Each of the 9 crystals of three elements in the table has its effective electron mass and band gap from a calculation with PBEsol, run in the unnamed code.

```
crystal           electron mass (mₑ)  band gap (eV)
Si4GeC (P-1)                    0.27            0.3
MgZn7O8 (P3m1)                  0.17            0.9
HfSiC2 (P6_3mc)                 0.30            1.0
Rb5AgTe3 (P-62m)                0.24            1.0
HfGeO4 (Cmmm)                   0.34            1.6
Na2Ag3Cl5 (C2/m)                0.31            1.6
GeSnO4 (P6_3)                   0.44            2.5
Ca3Zn2O5 (R-3m)                 0.35            2.9
ZrTiO4 (Pmn2_1)                 0.93            3.3
```

Crystals with a larger effective electron mass mostly have a larger band gap as well. The tendency does not hold for Si4GeC and MgZn7O8. The effective electron mass of Si4GeC is larger (0.27 mₑ against 0.17 mₑ), but its band gap is smaller (0.3 eV against 0.9 eV). Among the 5 crystals that contain oxygen, the mean band gap is 2.2 eV. The other crystals give a mean of 1.0 eV.